# Density of states near the Fermi level and volume per atom across crystals of space group Immm

Listed are 10 crystals of space group Immm with their density of states near the Fermi level and volume per atom, as calculated with PBE in CP2K.

| crystal | DOS within 0.2 eV of the Fermi level (states/eV per atom) | volume per atom (Å³) |
|---|---|---|
| Ti2NbN3 | 0.4 | 10.008 |
| Ta3B4 | 0.3 | 10.339 |
| TiTa2C3 | 0.3 | 10.771 |
| Ni2Mo | 0.7 | 12.372 |
| TaVSi2 | 0.6 | 14.463 |
| CoPd2Si6 | 0.2 | 15.043 |
| Al6Co2Pt | 0.6 | 15.916 |
| Zr2ZnNiGe2 | 0.4 | 16.753 |
| ScSbSe3 | 0.5 | 25.787 |
| InSbSe3 | 0.4 | 26.278 |

Of the crystals listed, Ni2Mo has the highest density of states near the Fermi level (0.7 states/eV per atom) and CoPd2Si6 the lowest density of states near the Fermi level (0.2 states/eV per atom). The volume per atom and the density of states near the Fermi level show no clear relation in this table.